## On the mean nearest-neighbour distance, formation energy and density of crystals of space group C2/m

In the table that follows, 14 crystals of space group C2/m are listed together with their mean nearest-neighbour distance, formation energy and density. These values were not measured but calculated, with SevenNet-l3i5+D3(BJ) in SevenNet.

| crystal | mean nearest-neighbour distance (Å) | formation energy (eV/atom) | density (g/cm³) |
|---|---|---|---|
| Sb2Te2O | 2.531 | -0.476 | 6.46 |
| Y6ScInN8 | 2.380 | -1.638 | 6.02 |
| MgHfTiO5 | 1.947 | -3.185 | 5.56 |
| Mg2In2O5 | 2.082 | -2.074 | 5.51 |
| ScInCu2O4 | 1.915 | -1.754 | 5.48 |
| CdSiO3 | 1.752 | -2.055 | 5.19 |
| YAlN2 | 2.052 | -1.416 | 5.10 |
| Sn3Se2S4 | 2.607 | -0.479 | 4.96 |
| In2Si2O7 | 1.726 | -2.314 | 4.92 |
| Li2YBiS4 | 2.679 | -1.434 | 4.56 |
| Y2SiGeO7 | 1.794 | -2.967 | 4.29 |
| Na3Li3CdBr8 | 2.794 | -1.616 | 3.82 |
| MgCdCl4 | 2.538 | -1.591 | 3.27 |
| Na2CO3 | 1.668 | -1.816 | 2.58 |

Where the formation energy was higher, the mean nearest-neighbour distance was mostly larger too. One exception was Na2CO3: its formation energy was higher than that of MgHfTiO5 (-1.816 eV/atom against -3.185 eV/atom), yet its mean nearest-neighbour distance, 1.668 Å, was smaller than the 1.947 Å of MgHfTiO5. Sb2Te2O and Na3Li3CdBr8 also ran against the tendency. Sb2Te2O had the higher formation energy, -0.476 eV/atom against -1.616 eV/atom, but its mean nearest-neighbour distance was smaller, 2.531 Å compared with 2.794 Å. Although YAlN2 and Li2YBiS4 hardly differed in formation energy (-1.416 eV/atom against -1.434 eV/atom), they differed clearly in mean nearest-neighbour distance, which was 2.052 Å for YAlN2 and 2.679 Å for Li2YBiS4.